Crystals of space group C2/m that contain oxygen: calculated effective electron mass and band gap

For 6 crystals of space group C2/m that contain oxygen, the effective electron mass and band gap were calculated with r2SCAN+D3(BJ) using the unnamed plane-wave code, and the values are given below. Relaxation of the crystal structures was carried out earlier with r2SCAN. Unlike the other columns, the mean atomic mass follows directly from the formula.

| crystal | electron mass (mₑ) | mean atomic mass (u) | band gap (eV) |
|---|---|---|---|
| ZrHfTi2O8 | 1.3 | 41.12 | 2.543 |
| ZrHfGe2O8 | 1.0 | 45.25 | 2.555 |
| Ca2LaTaO6 | 0.8 | 49.60 | 3.948 |
| LaMg2TaO6 | 0.6 | 46.45 | 3.685 |
| Y2ScAg3O6 | 0.6 | 53.53 | 2.742 |
| Bi4AsIO4 | 0.2 | 110.17 | 0.549 |

For ZrHfTi2O8 an effective electron mass of 1.3 mₑ was obtained, the largest in the set, and for Bi4AsIO4 one of 0.2 mₑ, the smallest. A tendency is seen for the effective electron mass to fall as the mean atomic mass rises: a higher mean atomic mass mostly goes with a smaller effective electron mass. Against the trend, a higher mean atomic mass is found for Ca2LaTaO6 than for LaMg2TaO6 (49.60 u and 46.45 u), whereas the effective electron mass of Ca2LaTaO6 is larger: 0.8 mₑ, compared with 0.6 mₑ.